The table lists the electron affinity, band gap and ionisation energy of 7 sheets that contain sulfur, calculated with HSE06@PBE in GPAW 26.7.0. The crystal structures were relaxed beforehand with a different method, PBE.

```
crystal      electron affinity (eV)  band gap (eV)  ionisation energy (eV)
Y2S3                          4.183          3.600                    7.78
PbPS3                         3.831          2.800                    6.63
Al3Se2S                       3.673          2.759                    6.43
GaIn2S3                       4.176          2.646                    6.82
Pb4S3O                        2.909          1.545                    4.45
CaBiS2F                       4.016          1.388                    5.40
Bi2Sb2Se3S3                   5.028          1.064                    6.09
```

Of all entries, Y2S3 has the largest band gap, 3.600 eV, and Bi2Sb2Se3S3 the smallest, 1.064 eV. Where the ionisation energy is higher, the band gap is usually larger too. Bi2Sb2Se3S3 has a higher ionisation energy than Pb4S3O (6.09 eV against 4.45 eV), yet its band gap is smaller: 1.064 eV against 1.545 eV.